Values of mean nearest-neighbour distance, in-plane Young's modulus and band gap for 10 sheets that contain sulfur. They were calculated in VASP with r2SCAN.

```
crystal,mean nearest-neighbour distance (Å),in-plane Young's modulus (N/m),band gap (eV)
AlGa2In3Se3S3,2.484,67,2.4
AlInSeS,2.489,68,2.4
NbS2Cl2,2.327,57,2.0
Al3GaTeSeS2,2.414,78,1.6
GaTlSeS,2.527,56,0.7
ReSeS,2.434,41,0.0
Re2SeS3,2.408,93,0.0
TaSeS,2.515,104,0.0
NbS2,2.478,94,0.0
GaAgSeS,2.443,20,0.0
```

In-plane Young's modulus ranges from 20 N/m for GaAgSeS to 104 N/m for TaSeS. Sorting by in-plane Young's modulus does not put the band gap in any clear order. NbS2Cl2 and GaTlSeS have nearly the same in-plane Young's modulus, 57 N/m and 56 N/m. Their band gap differs clearly: 2.0 eV for NbS2Cl2, 0.7 eV for GaTlSeS.